### Crystals of space group P4/nmm, computed bulk modulus, transverse speed of sound, shear modulus and volume per atom

Below are bulk modulus, transverse speed of sound, shear modulus and volume per atom of 14 crystals of space group P4/nmm. The values come from PET-OMat-S calculations run in UPET.

```
crystal    bulk modulus (GPa)  transverse speed of sound (km/s)  shear modulus (GPa)  volume per atom (Å³)
MgZnO2                    156                               4.1                   84                  9.94
ZrTiC2                    221                               5.2                  159                 11.75
ZrHfN2                    245                               3.6                  132                 11.89
WPO5                      168                               3.8                   82                 12.10
NiPd                      179                               2.5                   64                 13.11
LaCoNiGe2                 103                               2.3                   41                 17.42
CaClF                      49                               2.8                   24                 17.67
NaCuSe                     41                               2.0                   20                 19.15
NaAuSe                     37                               1.1                    9                 22.04
NaAgSe                     35                               1.8                   17                 22.38
NaCdSb                     25                               1.3                    9                 28.44
NaHgSb                     23                               1.0                    6                 28.73
SmBiTe                     50                               1.8                   27                 31.27
KMgBi                      19                               1.7                   12                 34.77
```

The highest transverse speed of sound in the table belongs to ZrTiC2 (5.2 km/s), the lowest to NaHgSb (1.0 km/s). The table shows a tendency for shear modulus to follow transverse speed of sound. Crystals with a higher transverse speed of sound mostly have a higher shear modulus. CaClF and LaCoNiGe2 go against this tendency. CaClF has the higher transverse speed of sound (2.8 km/s against 2.3 km/s), yet its shear modulus is lower: 24 GPa against 41 GPa. The series NaCuSe 2.0 km/s, NaAgSe 1.8 km/s, NaAuSe 1.1 km/s shows transverse speed of sound decreasing at every step down the group. The 5 crystals that contain sodium have a mean transverse speed of sound of 1.4 km/s. The others average 3.1 km/s.